# Band gap, effective hole mass, effective electron mass and volume per atom of crystals that contain caesium, a worked exercise

We begin with a table of 13 crystals that contain caesium, giving the band gap, effective hole mass, effective electron mass and volume per atom of each as calculated with PBEsol in the program VASP.

| crystal | band gap (eV) | hole mass (mₑ) | electron mass (mₑ) | volume per atom (Å³) |
|---|---|---|---|---|
| CsClO3 (R3m) | 5.231 | 2.99 | 1.45 | 19.28 |
| Cs2BrF (P4/mbm) | 3.986 | 1.03 | 0.37 | 34.13 |
| CsLiTa2O6 (R3m) | 2.660 | 1.59 | 0.69 | 13.24 |
| CsH (CsCl type) | 2.497 | 0.38 | 0.37 | 25.96 |
| Cs2CaV4O12 (P4/mmm) | 2.447 | 2.64 | 2.10 | 17.43 |
| CsK3H4 (Pm-3m) | 2.349 | 0.78 | 0.51 | 24.86 |
| Cs2LiAlH6 (Fm-3m) | 2.096 | 0.71 | 0.44 | 14.33 |
| CsAu3Se2 (P-3m1) | 1.465 | 0.41 | 0.33 | 29.56 |
| CsPbBr3 (cubic perovskite) | 1.430 | 0.13 | 0.19 | 40.47 |
| CsZnP (P-6m2) | 0.767 | 0.24 | 0.17 | 27.33 |
| Cs2Se3 (Cmc2_1) | 0.675 | 1.59 | 0.49 | 35.98 |
| CsRbTl2BrCl5 (Imm2) | 0.641 | 0.56 | 0.25 | 34.68 |
| Cs3Bi (Fm-3m) | 0.377 | 0.62 | 0.12 | 48.56 |

The largest band gap in the table belongs to CsClO3, at 5.231 eV, and the smallest to Cs3Bi, at 0.377 eV. Crystals with a larger effective electron mass tend, on the whole, to have a larger band gap as well. Compare CsK3H4 with Cs2BrF. The effective electron mass of CsK3H4 is larger (0.51 mₑ against 0.37 mₑ), while its band gap is smaller (2.349 eV against 3.986 eV). It should be borne in mind that such calculations cannot tell us whether every one of these crystals can be made. Some exist only on paper.